The table below lists the volume per atom, formation energy and density of 11 crystals that contain antimony, calculated with WC in GPAW 26.7.0. The mean atomic mass column needs no calculation, since it is fixed by the formula of each crystal.

```
crystal               mean atomic mass (u)  volume per atom (Å³)  formation energy (eV/atom)  density (g/cm³)
LiMgSb (P6_3mc)                       51.0                 23.69                     -0.5194             3.58
Al3Sb2P (I-4m2)                       59.2                 25.93                     -0.2403             3.79
SrCa2SbN (P4/mmm)                     60.7                 24.00                     -1.0938             4.20
NaSnSb (P4/nmm)                       87.8                 32.48                     -0.1354             4.49
Al3Ga3Sb2As3P (P31m)                  65.8                 24.27                     -0.3004             4.50
Ga3Sb2P (I-4m2)                       80.6                 25.69                     -0.1614             5.21
In3Sb2P (I-4m2)                      103.2                 31.07                     -0.0867             5.51
In4Sb2AsP (I-4)                      101.1                 30.29                     -0.1318             5.54
In3Sb2As (I-4m2)                     110.5                 32.23                     -0.1026             5.69
InSb (zinc blende)                   118.3                 34.27                     -0.0839             5.73
In2SbP (P4/mmm)                       95.6                 24.11                      0.0746             6.58
```

In this set, a higher formation energy generally comes with a higher density, although the relation is not strict. Compare LiMgSb and SrCa2SbN. The formation energy of LiMgSb (-0.5194 eV/atom) is higher than that of SrCa2SbN (-1.0938 eV/atom), but the density of LiMgSb (3.58 g/cm³) is lower than that of SrCa2SbN (4.20 g/cm³).

At the two ends of the density range stand In2SbP, at the top with 6.58 g/cm³, and LiMgSb, at the bottom with 3.58 g/cm³. Averaged over the 5 crystals that contain indium, the density is 5.81 g/cm³. For the remaining crystals the mean is 4.29 g/cm³. Down the group, the density rises at each step: Al3Sb2P 3.79 g/cm³, Ga3Sb2P 5.21 g/cm³, In3Sb2P 5.51 g/cm³.

These results say nothing about whether each crystal can be made, and some of them exist only on paper.